### Calculated bulk modulus, minimum direct gap and Young's modulus of crystals of space group P3m1

The following table summarises the bulk modulus, minimum direct gap and Young's modulus of 6 crystals of space group P3m1, each calculated with GFN1-xTB as implemented in tblite.

| crystal | bulk modulus (GPa) | minimum direct gap (eV) | Young's modulus (GPa) |
|---|---|---|---|
| TiGe3C4 | 157.7 | 1.3 | 200.87 |
| GeC | 160.1 | 3.0 | 265.87 |
| AlB3P2N2 | 173.2 | 0.2 | 247.26 |
| TiSi4C5 | 192.2 | 0.9 | 251.70 |
| B3P2N | 214.1 | 0.4 | 348.45 |
| B2PN | 217.8 | 1.2 | 412.70 |

- At the two ends of the range in Young's modulus are B2PN, with 412.70 GPa, and TiGe3C4, with 200.87 GPa.
- In most cases, a higher Young's modulus goes together with a higher bulk modulus.
- A comparison of GeC with AlB3P2N2 runs against this tendency: GeC has a higher Young's modulus (265.87 GPa against 247.26 GPa), and yet its bulk modulus, 160.1 GPa, is lower than the 173.2 GPa of AlB3P2N2.
- For the 3 crystals that contain boron, the mean Young's modulus comes to 336.14 GPa. The other crystals give a mean of 239.48 GPa.